The surface energy and mean nearest-neighbour distance given here for 12 films with (110) faces were obtained by calculation, with PBEsol as the method and VASP as the code.

```
crystal,crystal structure,film,surface energy (J/m²),mean nearest-neighbour distance (Å)
Cd3TeSe2(110),Cmc2_1,4.3 Å,0.2,2.6012
BaHg(110),CsCl type,11.6 Å,0.5,3.4153
In4Au(110),Ccce,8.5 Å,0.6,2.8099
PdPtS2(110),Pmm2,6.0 Å,0.7,2.2501
AlPt(110),P4/mmm,13.5 Å,1.0,2.6084
NiRuGe2(110),P4/mmm,4.3 Å,1.1,2.4972
KMnFeAs2(110),Cmme,9.7 Å,1.1,2.4998
HfO2(110),I4_1/amd,8.4 Å,1.8,1.9719
TiCo2Sn(110),Heusler,8.5 Å,1.8,2.4460
NiCu(110),CsCl type,5.9 Å,2.1,2.3914
AlFe3Co2(110),P4/mmm,3.9 Å,2.3,2.3334
BN(110),zinc blende,15.3 Å,3.2,1.5364
```

- Across the table, crystals with a higher surface energy mostly have a smaller mean nearest-neighbour distance, although the link is not strict.
- One exception is TiCo2Sn(110) compared with PdPtS2(110). Although the surface energy of TiCo2Sn(110) is higher, at 1.8 J/m² against 0.7 J/m², its mean nearest-neighbour distance of 2.4460 Å is larger than the 2.2501 Å of PdPtS2(110).
- Likewise, In4Au(110) has a higher surface energy than Cd3TeSe2(110) (0.6 J/m² against 0.2 J/m²), and still the mean nearest-neighbour distance of In4Au(110) is larger, with 2.8099 Å compared with 2.6012 Å.
- Looking at the mean nearest-neighbour distance column, BaHg(110) stands at the top with 3.4153 Å, whereas BN(110), at 1.5364 Å, has the smallest mean nearest-neighbour distance of the table.